# Table of maximum zone-centre phonon frequency without LO shift, volume per atom and minimum optical phonon frequency for crystals of space group C2/m that contain sulfur

This table holds calculated maximum zone-centre phonon frequency without LO shift, volume per atom and minimum optical phonon frequency for 14 crystals of space group C2/m that contain sulfur. The method is PET-OMat-S, the program UPET 0.3.1.

| crystal | max. phonon at Γ, no LO shift (cm⁻¹) | volume per atom (Å³) | min. optical phonon at Γ (cm⁻¹) |
|---|---|---|---|
| Hg4Te2SeS | 137 | 26.15 | −87.3 |
| SnPb4Te3S2 | 162 | 31.63 | −65.6 |
| Ge6Te2Se3S | 182 | 24.05 | −123.5 |
| Sn3Se2S | 190 | 26.83 | −51.2 |
| Pb5TeS4 | 205 | 28.65 | 12.0 |
| Ge3Se2S | 208 | 21.92 | −122.2 |
| SrAg2SnS4 | 252 | 22.39 | 45.8 |
| Pb2BiAsS6 | 264 | 25.05 | −68.5 |
| Mg5SeS4 | 307 | 18.45 | 106.0 |
| CsCu3S2 | 312 | 19.85 | 42.7 |
| ZnCuS2 | 319 | 17.07 | −39.5 |
| FeCo2S4 | 376 | 13.67 | 130.2 |
| Sr3Nb2S7 | 388 | 24.05 | −28.1 |
| Al2NiS4 | 399 | 16.75 | 108.9 |

A larger volume per atom tends to go with a lower maximum zone-centre phonon frequency without LO shift. Sr3Nb2S7 and Mg5SeS4 run against this: Sr3Nb2S7 has the larger volume per atom (24.05 Å³ against 18.45 Å³), yet its maximum zone-centre phonon frequency without LO shift is higher (388 cm⁻¹ against 307 cm⁻¹).

Pb5TeS4 and Hg4Te2SeS also run against the tendency, since the volume per atom is larger for Pb5TeS4 (28.65 Å³ against 26.15 Å³) but the maximum zone-centre phonon frequency without LO shift of Pb5TeS4 (205 cm⁻¹) is higher than that of Hg4Te2SeS (137 cm⁻¹). For the 3 crystals that contain lead, the mean volume per atom is 28.44 Å³. For the rest it is 21.02 Å³.

The table lists imaginary phonon frequencies as negative numbers, and any such value shows that the structure is unstable in this form.